Maximum zone-centre phonon frequencies without LO shift in a set of crystals of space group P3m1

Below are maximum zone-centre phonon frequencies without LO shift for 13 crystals of space group P3m1. They come from calculations with rVV10, carried out in the unnamed plane-wave code. Unlike the other columns, the mean atomic mass is taken from the formula rather than calculated.

```
crystal     mean atomic mass (u)  max. phonon at Γ, no LO shift (cm⁻¹)
HgPbTe2                      166                                   127
HgPbSe2                      141                                   161
GeBi3SbS7                     87                                   259
Pt2TeSeS2                    110                                   265
ZrHf2Se5S                     97                                   287
Hf2SeS3                       89                                   314
Pt2SeS3                       94                                   314
Zr2SeS3                       60                                   322
ScInGe2S5                     52                                   325
TiTeS                         69                                   330
W2Mo2Se3S5                    80                                   420
SiGe                          50                                   459
SrSiP2                        44                                   538
```

The maximum zone-centre phonon frequency without LO shift is highest for SrSiP2, with 538 cm⁻¹, and lowest for HgPbTe2, with 127 cm⁻¹. Crystals with a higher maximum zone-centre phonon frequency without LO shift tend to have a lower mean atomic mass, though not in every case. ZrHf2Se5S and GeBi3SbS7 go against this tendency. ZrHf2Se5S has the higher maximum zone-centre phonon frequency without LO shift (287 cm⁻¹ against 259 cm⁻¹), yet its mean atomic mass is higher (97 u against 87 u). The mean maximum zone-centre phonon frequency without LO shift is 241 cm⁻¹ for the 3 crystals that contain tellurium and 340 cm⁻¹ for the rest.